## Crystals of space group Pmmm: calculated density, minimum direct gap and mean nearest-neighbour distance

In the table, calculated values of the density, minimum direct gap and mean nearest-neighbour distance are given for 13 crystals of space group Pmmm. The calculations were performed with VASP at the PBE level. The mean atomic mass was determined from the formula of each crystal, not from the calculations.

| crystal | density (g/cm³) | mean atomic mass (u) | minimum direct gap (eV) | mean nearest-neighbour distance (Å) |
|---|---|---|---|---|
| Pb4Se3S | 7.8 | 137.2 | 0.4 | 3.063 |
| Ba2Hf2SO5 | 7.4 | 74.4 | 2.4 | 2.289 |
| HfGe3O8 | 6.9 | 43.7 | 1.0 | 1.931 |
| ZrSi2PbO8 | 6.0 | 40.2 | 0.2 | 1.913 |
| Ba3HfF10 | 5.8 | 55.7 | 5.3 | 2.396 |
| Sc3InN4 | 5.3 | 38.2 | 0.7 | 2.261 |
| Si3GeO8 | 4.7 | 23.7 | 3.6 | 1.798 |
| Tl2SnPbICl5 | 4.5 | 103.9 | 1.1 | 3.033 |
| CsGeI2Br | 4.4 | 107.8 | 1.9 | 3.151 |
| Sr2Zr2S3O3 | 4.2 | 50.2 | 1.1 | 2.419 |
| Sc3AlN4 | 4.2 | 27.2 | 0.3 | 2.176 |
| Cs2Ba2I3Cl3 | 3.2 | 102.8 | 3.8 | 3.411 |
| Cs3NaH4 | 3.1 | 53.2 | 1.7 | 2.920 |

Where the mean nearest-neighbour distance is larger, the mean atomic mass is mostly higher too. Not every pair fits. For Sc3InN4 the mean nearest-neighbour distance is 2.261 Å and the mean atomic mass is 38.2 u. For HfGe3O8 they are 1.931 Å and 43.7 u. The mean atomic mass of Sc3InN4 is lower, although its mean nearest-neighbour distance is larger.